**Calculated mean nearest-neighbour distance and lattice parameter c of crystals of space group I-42d**

Below are 9 crystals of space group I-42d with their mean nearest-neighbour distance and lattice parameter c. All values were calculated with SOGGA in VASP 6.6.1.

```
crystal  mean nearest-neighbour distance (Å)   c (Å)
AgInTe2                                2.749  12.717
GaAgTe2                                2.651  12.079
InAgSe2                                2.596  11.837
InCuSe2                                2.441  11.563
CdGeAs2                                2.484  11.261
GaAgSe2                                2.460  11.047
CuInS2                                 2.324  11.012
CdGeP2                                 2.377  10.788
NaGaSe2                                2.520   9.161
```

Broadly, the larger the mean nearest-neighbour distance, the larger the lattice parameter c, though the rule is not strict. NaGaSe2 goes against this: its mean nearest-neighbour distance is larger than that of InCuSe2 (2.520 Å against 2.441 Å), yet its lattice parameter c is smaller (9.161 Å against 11.563 Å). If you take the 4 crystals that contain silver, their mean lattice parameter c comes to 11.920 Å, against 10.757 Å for the remainder. Of all the crystals here, AgInTe2 has the largest lattice parameter c (12.717 Å) and NaGaSe2 the smallest (9.161 Å).